### Crystals of three elements: calculated Debye temperature, density, band gap and volume per atom

Listed below are 6 crystals of three elements together with their Debye temperature, density, band gap and volume per atom. These values were obtained from calculations with revPBE performed in GPAW.

```
crystal	structure	elastic Debye temperature (K)	density (g/cm³)	band gap (eV)	volume per atom (Å³)
InAlSb2	P-4m2	229	4.8	0.27	33.6
GaBP2	P3m1	584	3.6	0.40	16.6
CsPbI3	cubic perovskite	103	4.3	1.63	55.5
YNiBi	half-Heusler	272	8.5	0.22	23.2
GaAlP2	P3m1	462	3.1	1.52	21.5
Al2SbAs	P3m1	319	3.8	0.29	27.2
```

The highest Debye temperature in the table was found for GaBP2 (584 K), the lowest for CsPbI3 (103 K). In most cases, a larger volume per atom was accompanied by a lower Debye temperature. A comparison of Al2SbAs and YNiBi gave a contrary result: Al2SbAs had a larger volume per atom (27.2 Å³, against 23.2 Å³ for YNiBi), but its Debye temperature was higher (319 K, against 272 K).